The table below lists the elastic constant C11, volume per atom and elastic constant C44 of 10 crystals that contain bromine, all of which were calculated with PET-OMat-S in UPET.

\begin{tabular}{lrrrr}
\hline
crystal & structure & C11 (GPa) & volume per atom (Å³) & C44 (GPa) \\
\hline
Ti2BrN & P-6m2 & 288 & 13.70 & 82 \\
Li5BrCl4 & R-3m & 59 & 17.79 & 17 \\
HfBrCl & P4/nmm & 153 & 22.59 & 52 \\
Na5BrCl4 & I4/mmm & 39 & 24.06 & 12 \\
ScAlBr6 & R-3 & 43 & 28.19 & 26 \\
Ca3AsBr3 & Pm-3m & 80 & 30.31 & 18 \\
K2CuPbBr6 & Fm-3m & 35 & 33.52 & 5 \\
Sr3AsBr3 & Pm-3m & 70 & 35.62 & 14 \\
RbSnBr3 & cubic perovskite & 45 & 40.59 & 4 \\
YBr3 & ReO3 type & 75 & 43.54 & 7 \\
\hline
\end{tabular}

The largest volume per atom in the table belongs to YBr3 (43.54 Å³), and the smallest to Ti2BrN (13.70 Å³). There is a general tendency for the volume per atom to be smaller where the elastic constant C44 is higher, even if not every crystal follows it.

The comparison between ScAlBr6 and Li5BrCl4 runs the other way. Although the elastic constant C44 of ScAlBr6 is higher, at 26 GPa against 17 GPa, its volume per atom is larger, at 28.19 Å³ against 17.79 Å³. Likewise, Ca3AsBr3 does not follow the pattern when set beside Na5BrCl4. Its elastic constant C44 is higher (18 GPa compared with 12 GPa), while its volume per atom is larger (30.31 Å³ compared with 24.06 Å³). For the rest of the table the mean volume per atom is 32.21 Å³, whereas for the 3 crystals that contain chlorine it is 21.48 Å³.